The table below covers 11 crystals of three elements. The longitudinal speed of sound and elastic constant C33 in it were calculated with MACE-MPA-0+D3(BJ), using MACE.

```
crystal           longitudinal speed of sound (km/s)  C33 (GPa)
Hg3SeS2 (P3m1)                                   3.0       81.1
ZnHgSe2 (P6_3mc)                                 3.3       95.7
ZnHgSe2 (R3m)                                    3.3       96.5
In6SbAs5 (P3m1)                                  3.8       91.7
AlGaSe3 (R32)                                    4.6      128.1
NaNbO3 (R-3)                                     5.5       97.3
CaMg2As2 (P-3m1)                                 5.6       97.8
Ce2SnO6 (P-3m1)                                  6.2      241.2
Ga3BP4 (R3m)                                     6.2      190.2
GaInO3 (R3c)                                     6.3      235.2
AlGaS3 (R32)                                     6.4      167.7
```

If you sort by longitudinal speed of sound, you'll see that the elastic constant C33 mostly goes up along with it, so a higher longitudinal speed of sound tends to come with a higher elastic constant C33. Not every crystal fits, though. AlGaS3 has a longitudinal speed of sound of 6.4 km/s against 6.2 km/s for Ce2SnO6, but its elastic constant C33, at 167.7 GPa, is lower than the 241.2 GPa of Ce2SnO6.